Change in volume per atom and maximum gap near the Fermi level of indium-doped crystals that contain oxygen

The table lists the change in volume per atom and maximum gap near the Fermi level of 9 indium-doped crystals that contain oxygen, calculated with r2SCAN in the unnamed code.

\begin{tabular}{lrrrr}
\hline
crystal & crystal structure & defect & change in volume (\%) & max. gap near the Fermi level (eV) \\
\hline
ScZn3AlO6 & R3m & In-doped, cell of 44 atoms & 1.9 & 2.13 \\
CaSO4 & Cmcm & In-doped, cell of 48 atoms & 1.0 & 3.54 \\
MgZn4O5 & R3m & In-doped, cell of 30 atoms & 2.8 & 0.99 \\
HfSnO4 & P-42\_1m & In-doped, cell of 24 atoms & 1.0 & 3.17 \\
HfTiPb2O6 & I4mm & In-doped, cell of 40 atoms & 0.0 & 0.85 \\
ZrO2 & P2\_1/c & In-doped, cell of 48 atoms & 0.5 & 4.02 \\
ScZnAlO4 & R3m & In-doped, −3\% biaxial strain in the (0001) plane, cell of 28 atoms & 2.4 & 3.01 \\
BaCaW2O8 & I-4 & In-doped, cell of 48 atoms & 0.2 & 2.09 \\
SrSnB2O6 & R-3 & In-doped, cell of 40 atoms & 1.2 & 4.38 \\
\hline
\end{tabular}

Sorting by maximum gap near the Fermi level gives no clear order in change in volume per atom.